For 8 crystals that contain gold, density, volume per atom and minimum direct gap were calculated with r2SCAN in GPAW, and the table gives the results. Unlike the other columns, mean atomic mass is taken from the formula, not calculated.

| crystal | structure | density (g/cm³) | volume per atom (Å³) | mean atomic mass (u) | minimum direct gap (eV) |
|---|---|---|---|---|---|
| K2AuSbCl6 | Fm-3m | 3.4 | 29.7 | 61.0 | 1.69 |
| AgAuF4 | I4/mcm | 7.2 | 14.7 | 63.5 | 1.02 |
| K3AuO | Pm-3m | 3.9 | 28.4 | 66.1 | 0.78 |
| GaAuS2 | I-42d | 6.4 | 21.4 | 82.7 | 0.33 |
| ScAu2BiO4 | P-3m1 | 9.3 | 16.0 | 89.0 | 2.22 |
| Rb3AuO | Pm-3m | 4.7 | 33.5 | 93.9 | 0.37 |
| ScAuGe | half-Heusler | 8.6 | 20.2 | 104.9 | 1.02 |
| RbAuSe | Cmcm | 6.1 | 33.0 | 120.5 | 2.39 |

Where the volume per atom is larger, the density is mostly lower. An exception is Rb3AuO. Its volume per atom, 33.5 Å³, is larger than that of K2AuSbCl6, 29.7 Å³, but its density, 4.7 g/cm³, is higher than the 3.4 g/cm³ of K2AuSbCl6.

Heavier atoms explain why Rb3AuO is denser than K2AuSbCl6 even with a larger volume per atom. Its mean atomic mass is 93.9 u, against 61.0 u for K2AuSbCl6. Volume per atom ranges from 14.7 Å³ for AgAuF4 to 33.5 Å³ for Rb3AuO.